# Width of the top valence band and shortest interatomic distance for a set of crystals that contain oxygen

Below are 19 crystals that contain oxygen with their width of the top valence band and shortest interatomic distance. Each value was calculated in the unnamed plane-wave code with PBE.

\begin{tabular}{lrr}
\hline
crystal & top valence band width (eV) & shortest distance (Å) \\
\hline
La2O3 (P-3m1) & 0.4 & 2.37 \\
CeO2 (fluorite) & 0.8 & 2.37 \\
BiOF (P4/nmm) & 1.1 & 2.30 \\
ZrO2 (fluorite) & 1.6 & 2.21 \\
HfO2 (P2\_1/c) & 0.7 & 2.05 \\
HfO2 (Pca2\_1) & 0.8 & 2.04 \\
ZrO2 (Pca2\_1) & 0.8 & 2.04 \\
Li2O (antifluorite) & 1.5 & 2.00 \\
PbTiO3 (cubic perovskite) & 1.2 & 1.98 \\
TiO2 (anatase) & 0.8 & 1.95 \\
MgAl2O4 (spinel) & 0.3 & 1.94 \\
LaAlO3 (R-3c) & 0.5 & 1.92 \\
TeO2 (P2\_12\_12\_1) & 0.8 & 1.91 \\
LaAlO3 (cubic perovskite) & 1.1 & 1.91 \\
Cu2O (Pn-3m) & 0.7 & 1.86 \\
CuCrO2 (R-3m) & 1.7 & 1.86 \\
SiO2 (rutile) & 2.6 & 1.77 \\
GeO2 (P3\_121) & 0.2 & 1.77 \\
BeO (wurtzite) & 2.4 & 1.66 \\
\hline
\end{tabular}

In this table, the width of the top valence band says little about the shortest interatomic distance.